Below are 15 crystals that contain germanium with their minimum optical phonon frequency, volume per atom and maximum zone-centre phonon frequency without LO shift, as calculated using SevenNet with SevenNet-l3i5.

| crystal | min. optical phonon at Γ (cm⁻¹) | volume per atom (Å³) | max. phonon at Γ, no LO shift (cm⁻¹) |
|---|---|---|---|
| GeCO4 (I-4) | 182.7 | 11.446 | 943.7 |
| Na2ZnGeO4 (C2/m) | 139.0 | 10.853 | 569.8 |
| Si3Ge2SnN8 (C2) | 119.3 | 11.324 | 924.2 |
| Na3Co3GeO8 (P2/m) | 107.2 | 10.512 | 644.7 |
| VCu2Ge (P4/mmm) | 105.3 | 13.100 | 291.0 |
| MnFeGe2 (P2_1) | 104.7 | 13.003 | 275.0 |
| Mg4ZrGeO8 (C2/m) | 97.7 | 11.515 | 681.3 |
| Ni3PdSi2Ge2 (Pm) | 90.9 | 13.658 | 366.0 |
| Si3GeSn2 (I-4m2) | 76.4 | 25.848 | 324.8 |
| SiGeSn (Cm) | 63.5 | 25.890 | 351.1 |
| Cu2AgGe (Pm) | 54.8 | 14.685 | 206.0 |
| AuHgGe8 (C222) | 24.7 | 21.012 | 181.0 |
| Sc2GeTe2Se2 (I-4m2) | -26.3 | 26.663 | 228.5 |
| Ge2SnS3 (I4/mmm) | -86.7 | 22.265 | 224.6 |
| Ge5Te2S3 (R-3m) | -134.8 | 22.852 | 258.0 |

At the top of the minimum optical phonon frequency range sits GeCO4 with 182.7 cm⁻¹. At the bottom is Ge5Te2S3 with -134.8 cm⁻¹. Where volume per atom is larger, minimum optical phonon frequency is usually lower. Compare GeCO4 with Na3Co3GeO8. The volume per atom of GeCO4 is larger (11.446 Å³ against 10.512 Å³), yet its minimum optical phonon frequency (182.7 cm⁻¹) is higher than that of Na3Co3GeO8 (107.2 cm⁻¹). Averaged over the 4 crystals that contain oxygen, the minimum optical phonon frequency is 131.7 cm⁻¹, against 35.6 cm⁻¹ for the rest. In the table below, a negative phonon frequency stands for an imaginary one, and its presence indicates that the structure is unstable as given.